Minimum direct gap, electron affinity and ionisation energy for a set of films that contain germanium

The table lists minimum direct gap, electron affinity and ionisation energy for 17 films that contain germanium. All values were calculated with HSE06@PBE in GPAW 26.7.0. The crystal structures were relaxed beforehand with r2SCAN.

```
crystal            crystal structure              film  minimum direct gap (eV)  electron affinity (eV)  ionisation energy (eV)
Si3Ge2Sn(11-20)                 P3m1   6.0 Å, H-capped                     2.10                     3.0                    5.09
Mg2Ge(111)              antifluorite             7.4 Å                     1.32                     2.4                    3.61
BaLi2GeS4(100)                 I-42m            16.7 Å                     3.23                     3.6                    6.82
Ge2SnTe2Se(11-20)               P3m1             6.3 Å                     1.34                     4.0                    5.16
Si3Ge(110)                      Cmcm   6.3 Å, H-capped                     2.07                     3.1                    5.15
GeSnTeSe(11-20)                  R3m            10.5 Å                     1.03                     4.0                    4.87
GeO2(001)                   P4_12_12            14.4 Å                     4.13                     5.3                    9.39
SiGeO4(001)                     P2_1            14.1 Å                     4.90                     4.6                    9.44
SiGe2Sn(110)                   I-42d   4.2 Å, H-capped                     2.65                     2.7                    5.28
SiGe(110)                zinc blende   7.9 Å, H-capped                     1.85                     3.0                    4.89
Si2Ge3Sn(100)                  I-4m2   4.1 Å, H-capped                     2.12                     2.9                    5.00
GeSnTe2(010)                      Cm            10.7 Å                     0.95                     4.0                    4.93
Si4GeSn(010)                    Imm2  18.0 Å, H-capped                     0.95                     3.5                    4.38
Al4GeO8(001)                    C2/m            15.2 Å                     3.94                     3.9                    7.89
GeSnN2(010)                     Ima2             3.8 Å                     2.01                     3.6                    5.42
Ge2SnN4(010)                  P2_1/m             6.4 Å                     1.69                     5.1                    6.79
GeSnO4(100)                    I-4m2             3.9 Å                     4.16                     5.0                    9.01
```

Splitting the table, the 4 crystals that contain oxygen average 4.28 eV in minimum direct gap. The others average 1.79 eV. Crystals with a larger minimum direct gap mostly have a higher ionisation energy as well. The tendency does not hold for Si2Ge3Sn(100) and Ge2SnN4(010). Here Si2Ge3Sn(100) has the larger minimum direct gap, 2.12 eV against 1.69 eV, but a lower ionisation energy, 5.00 eV against 6.79 eV.